The minimum direct gap, mean nearest-neighbour distance, density and lattice parameter c of 6 crystals of space group P-62m are tabulated below. I obtained them from calculations with PBEsol, carried out in Quantum ESPRESSO.

```
crystal,minimum direct gap (eV),mean nearest-neighbour distance (Å),density (g/cm³),c (Å)
Mg4AsCl5,2.491,2.518,2.33,5.1385
Mg4AsI5,1.290,2.709,3.83,5.8876
NaS,1.676,2.507,2.07,5.2747
NaO,2.283,1.944,2.61,4.4470
BaLiP,0.701,2.994,3.89,4.5258
Mg4AsBr5,1.916,2.604,3.31,5.4241
```

The minimum direct gap ranges from 0.701 eV for BaLiP to 2.491 eV for Mg4AsCl5. Minimum direct gap and mean nearest-neighbour distance broadly move in opposite directions. Most crystals with a larger minimum direct gap have a smaller mean nearest-neighbour distance. Not every crystal fits. Compared with NaS, Mg4AsCl5 has a larger minimum direct gap (2.491 eV versus 1.676 eV) but a larger mean nearest-neighbour distance (2.518 Å versus 2.507 Å). In Mg4AsCl5 2.491 eV, Mg4AsBr5 1.916 eV, Mg4AsI5 1.290 eV, where a single element is replaced by the next one down its group each time, the minimum direct gap decreases throughout.